### Crystals that contain lithium: band gap and effective electron mass

In this exercise we look at 14 crystals that contain lithium. Their band gap and effective electron mass were calculated with SCAN, using VASP, and are listed in the table. The crystal structures were relaxed beforehand with PBE, a different method from the one used for these values. Unlike the other columns, the mean atomic mass is not calculated but taken from the formula.

```
crystal             mean atomic mass (u)  band gap (eV)  electron mass (mₑ)
NaLiB2O4 (I-4)                      14.4           7.43               0.639
Li6ZnO4 (P4_2/nmc)                  15.5           4.14               0.595
Li2CdSiO4 (C222_1)                  27.3           3.29               0.485
Li6CdO4 (P4_2/nmc)                  19.8           3.25               0.567
Li2ZnSnS4 (I-4)                     40.8           2.52               0.401
Li2MoSnO6 (R3)                      32.5           2.43               0.902
Li2ZnSnS4 (Pmn2_1)                  40.8           2.20               0.311
Li6HgO4 (P4_2/nmc)                  27.8           2.19               0.584
Li4PdPtF12 (R-3m)                   31.0           2.18               2.800
Li2ZnSnS4 (I-42m)                   40.8           2.11               0.285
Li6CoO4 (P4_2/nmc)                  15.0           2.00               2.574
LiTa2AgO6 (Cmmm)                    57.3           1.91               0.445
LiBiO3 (R-3)                        52.8           1.43               0.382
Li2AgSb (Cmcm)                      60.9           0.35               0.279
```

NaLiB2O4 has the largest band gap in the table, 7.43 eV, and Li2AgSb the smallest, 0.35 eV. On the whole, the band gap is smaller where the mean atomic mass is higher. Against this tendency, Li2ZnSnS4 (I-4) has a higher mean atomic mass than Li6CoO4 (40.8 u against 15.0 u) and still a larger band gap (2.52 eV against 2.00 eV). For Li6ZnO4 4.14 eV, Li6CdO4 3.25 eV, Li6HgO4 2.19 eV, where a single element moves down its group, the band gap falls every time.